**Crystals of the CdI2 type and their mean nearest-neighbour distance, density and lattice parameter c**

I ran SevenNet-0+D3(BJ) calculations in SevenNet 0.13.0 for 10 crystals of the CdI2 type. The table gives their mean nearest-neighbour distance, density and lattice parameter c. The mean atomic mass is not a result of the calculations. It follows from the formula.

| crystal | mean nearest-neighbour distance (Å) | mean atomic mass (u) | density (g/cm³) | c (Å) |
|---|---|---|---|---|
| MgI2 | 2.9153 | 93 | 4.6 | 6.79 |
| CaBr2 | 2.8962 | 67 | 3.4 | 6.23 |
| HfSe2 | 2.6702 | 112 | 7.7 | 6.04 |
| SnS2 | 2.5799 | 61 | 4.5 | 5.84 |
| ZrS2 | 2.5641 | 52 | 4.0 | 5.67 |
| MgCl2 | 2.5034 | 32 | 2.3 | 5.96 |
| SiSe2 | 2.4735 | 62 | 4.7 | 6.31 |
| PtS2 | 2.3964 | 86 | 8.2 | 4.83 |
| SiS2 | 2.2923 | 31 | 2.8 | 5.93 |
| PtO2 | 2.0510 | 76 | 10.5 | 4.17 |

The lattice parameter c of MgI2 is the largest here, 6.79 Å. The lattice parameter c of PtO2 is the smallest, 4.17 Å. Crystals with a larger lattice parameter c mostly have a larger mean nearest-neighbour distance as well. It is a tendency, not a strict rule.

Against this, SiSe2 has a larger lattice parameter c than SnS2 (6.31 Å against 5.84 Å). Its mean nearest-neighbour distance, 2.4735 Å, is smaller than that of SnS2, 2.5799 Å. Likewise, SiS2 and ZrS2 do not follow it. For lattice parameter c, SiS2 comes out at 5.93 Å and ZrS2 at 5.67 Å, so SiS2 has the larger lattice parameter c. For mean nearest-neighbour distance, SiS2 gives 2.2923 Å and ZrS2 gives 2.5641 Å, so the mean nearest-neighbour distance of SiS2 is smaller.